We calculated longitudinal speed of sound and band gap for 11 crystals that contain sulfur. All values come from vdW-DF-cx calculations carried out in SIESTA.

```
crystal     structure  longitudinal speed of sound (km/s)  band gap (eV)
MgS            P6_3mc                                 6.2          3.427
ZnS            P6_3mc                                 5.1          2.378
GeS2            I-42d                                 3.8          1.826
CdS            P6_3mc                                 4.2          1.230
MgHgS2            R3m                                 3.9          0.845
WS2              Pa-3                                 5.5          0.000
ZnCuAgSnS4        I-4                                 4.4          0.000
LuS         rock salt                                 4.4          0.000
Sn2SeS           R-3m                                 4.2          0.000
Cu2ZnSnS4       I-42m                                 5.0          0.000
YPbPS          P4/mmm                                 4.7          0.000
```

Within this set, there is no evident tendency linking band gap with longitudinal speed of sound. Of all the entries, MgS reaches the highest longitudinal speed of sound and GeS2 the lowest, with 6.2 km/s and 3.8 km/s respectively.